Calculated values of ionisation energy, electron affinity and band gap are given for 11 films that contain phosphorus. The calculations used HSE06 in VASP. The crystal structures had been relaxed beforehand with PBEsol.

```
crystal              crystal structure                    film  ionisation energy (eV)  electron affinity (eV)  band gap (eV)
AlGaPN(11-20)                     P3m1                   8.6 Å                   5.398                    3.46          1.933
Al4SbAs2P(010)                      Cm                  10.2 Å                   5.670                    4.39          1.282
Al2InP3(010)                      Imm2                  17.8 Å                   5.970                    4.31          1.663
Ga2InSb2P(100)                   I-4m2                   8.5 Å                   4.812                    3.97          0.846
In3As2P(100)                      Imm2                   8.5 Å                   5.402                    3.70          1.706
AlBP2(11-20)                       R3m                   5.3 Å                   4.807                    3.73          1.073
In20As3P15N2(11-20)                  –  10 Å, N at the surface                   5.475                    4.00          1.474
Al3AsP2(11-20)                    P3m1                   5.9 Å                   5.959                    4.98          0.980
Al3As2P(100)                     I-4m2                   6.0 Å                   5.882                    4.99          0.897
In2AsP(11-20)                      R3m                   8.4 Å                   5.433                    3.66          1.776
Al2AsP(11-20)                      R3m                   5.9 Å                   5.908                    4.97          0.938
```

The ionisation energy and the electron affinity broadly move together: crystals with a higher ionisation energy generally have a larger electron affinity. Compare Al2InP3(010) with Al3As2P(100): the ionisation energy is 5.970 eV against 5.882 eV, so higher for Al2InP3(010), while the electron affinity of Al2InP3(010) is smaller, 4.31 eV against 4.99 eV. Values of ionisation energy range from 4.807 eV for AlBP2(11-20) to 5.970 eV for Al2InP3(010).